## Results for crystals that contain silver: effective hole mass and effective electron mass

The values below are effective hole mass and effective electron mass of 9 crystals that contain silver, computed with PBE+D3 as implemented in CP2K 2026.2.

| crystal | structure | hole mass (mₑ) | electron mass (mₑ) |
|---|---|---|---|
| GaAgH4O4 | P2/m | 2.5 | 0.36 |
| Na2CuAgI4 | P-42m | 1.1 | 0.24 |
| LiIn2AgSe4 | I-4 | 0.3 | 0.11 |
| LiIn2AgTe4 | I-4 | 0.2 | 0.09 |
| KNaAgI3 | Pmm2 | 1.3 | 0.27 |
| Zn4In2CuAgSe8 | Amm2 | 0.1 | 0.04 |
| CuAg3I4 | P-43m | 0.5 | 0.16 |
| Al2CuAgS4 | I-4 | 0.9 | 0.21 |
| LiAgBrCl | P4/mmm | 0.6 | 0.28 |

The effective hole mass ranges from 0.1 mₑ for Zn4In2CuAgSe8 to 2.5 mₑ for GaAgH4O4. In this table, effective hole mass and effective electron mass tend to rise together. Against this tendency, Na2CuAgI4 combines a larger effective hole mass than LiAgBrCl (1.1 mₑ against 0.6 mₑ) with an effective electron mass that is smaller (0.24 mₑ against 0.28 mₑ). The 3 crystals that contain indium have a mean effective hole mass of 0.2 mₑ, the others a mean of 1.1 mₑ.